I ran PBE calculations in CP2K for 17 sheets that contain indium. The table gives their mean nearest-neighbour distance and band gap.

```
crystal       mean nearest-neighbour distance (Å)  band gap (eV)
InCl                                       2.8646           2.77
In8I5Cl3                                   3.0875           1.84
Al2GaIn3Se6                                2.5809           1.62
AlGa2In3Se6                                2.5821           1.49
GaIn2Bi3S9                                 2.6143           1.29
InBi2SbS6                                  2.7040           1.04
ScInSb2S6                                  2.5768           0.95
In4N3Cl3                                   2.2572           0.82
AlInO3                                     1.9947           0.65
InSb3Te6                                   3.0231           0.43
TaNbIn2P4Br4                               2.5482           0.42
TaNbIn2P4Cl4                               2.4903           0.42
TaNbIn2P4I4                                2.6331           0.32
InFeCl2O2                                  2.2226           0.24
InGeSbTe4                                  2.9667           0.00
InAuSe2                                    2.6078           0.00
In2PbTe4                                   3.0544           0.00
```

There is no clear link between band gap and mean nearest-neighbour distance among these crystals. The mean nearest-neighbour distance of In8I5Cl3 is the largest here, 3.0875 Å. The mean nearest-neighbour distance of AlInO3 is the smallest, 1.9947 Å.